### The layer spacing and energy above the bulk of sheets that contain selenium from calculation

We start with 10 sheets that contain selenium. Their layer spacing and energy above the bulk were calculated with SevenNet-0+D3(BJ) in SevenNet, and the table shows the results.

| crystal | form | layer spacing (Å) | energy above the bulk (J/m²) |
|---|---|---|---|
| BiSe2 | 3 layers | 4.65 | 0.64 |
| As2Se3 | 3 layers | 4.86 | 0.45 |
| MoSe2 | 2 layers | 6.38 | 0.54 |
| GaTlSeS | 2 layers | 7.87 | 0.43 |
| Ga2SeS | 4 layers | 7.93 | 0.31 |
| GaInSeS | 3 layers | 8.08 | 0.30 |
| GaIn3Se4 | 2 layers | 8.36 | 0.30 |
| In6Se5S | 2 layers | 8.45 | 0.29 |
| Bi4Se3S3 | 2 layers | 9.34 | 0.36 |
| BiSbSe3 | 3 layers | 9.43 | 0.41 |

The layer spacing is largest for BiSbSe3 (9.43 Å) and smallest for BiSe2 (4.65 Å). A larger layer spacing and a lower energy above the bulk tend to go together in these crystals, even if not every crystal fits the pattern. Not every pair follows this pattern. Compare BiSbSe3 and GaInSeS: BiSbSe3 has the larger layer spacing, 9.43 Å to 8.08 Å, and still its energy above the bulk, 0.41 J/m², is higher than the 0.30 J/m² of GaInSeS. Another exception is found with Bi4Se3S3 and GaIn3Se4. Bi4Se3S3 has the larger layer spacing of the two (9.34 Å against 8.36 Å), yet its energy above the bulk is higher than that of GaIn3Se4 (0.36 J/m² against 0.30 J/m²). It helps to split the table in two. Of the crystals, 5 contain sulfur, and their mean layer spacing is 8.33 Å, whereas the other crystals have a mean of 6.74 Å.